Using PBE+D3 as implemented in ABINIT 10.8.3, the band gaps of 16 crystals that contain selenium were calculated. The results are shown below. Before these calculations, the structures were relaxed with PBE+D3(BJ). The mean atomic mass is not a result of the calculations but follows directly from the formula.

| crystal | band gap (eV) | mean atomic mass (u) |
|---|---|---|
| Al2TeSe (R3m) | 0.98 | 65 |
| GaInSeS (P-3m1) | 0.64 | 74 |
| GaSe (P6_3/mmc) | 0.85 | 74 |
| Ga4TeSe2S (P3m1) | 0.38 | 75 |
| SnSeS (P3m1) | 0.70 | 77 |
| Sb4Se3S3 (P2/m) | 0.00 | 82 |
| Sn2Se3S (P3m1) | 0.52 | 84 |
| Ga3InTeSe3 (P3m1) | 0.00 | 86 |
| Ga2TeSe (R3m) | 0.28 | 87 |
| As2Te2Se (R-3m) | 0.25 | 97 |
| As2Te2Se (C2/m) | 0.00 | 97 |
| InSe (P-6m2) | 0.31 | 97 |
| InSe (R3m) | 0.32 | 97 |
| In4TeSe2S (P3m1) | 0.25 | 97 |
| Sb4Te2Se3S (Pm) | 0.18 | 101 |
| Sb4Te3Se3 (P2/m) | 0.00 | 111 |

- Taken as a whole, the table shows a tendency for the mean atomic mass to be lower in crystals whose band gap is larger.
- Not every pair follows the pattern. For InSe (P-6m2) and Sb4Se3S3, the band gaps are 0.31 eV and 0.00 eV, so InSe (P-6m2) has the larger band gap, yet the mean atomic masses are 97 u and 82 u, and the mean atomic mass of InSe (P-6m2) is the higher one.
- As2Te2Se (R-3m) and Ga3InTeSe3 form a further exception. The band gap of As2Te2Se (R-3m) is larger (0.25 eV versus 0.00 eV), while its mean atomic mass (97 u) is higher than that of Ga3InTeSe3 (86 u).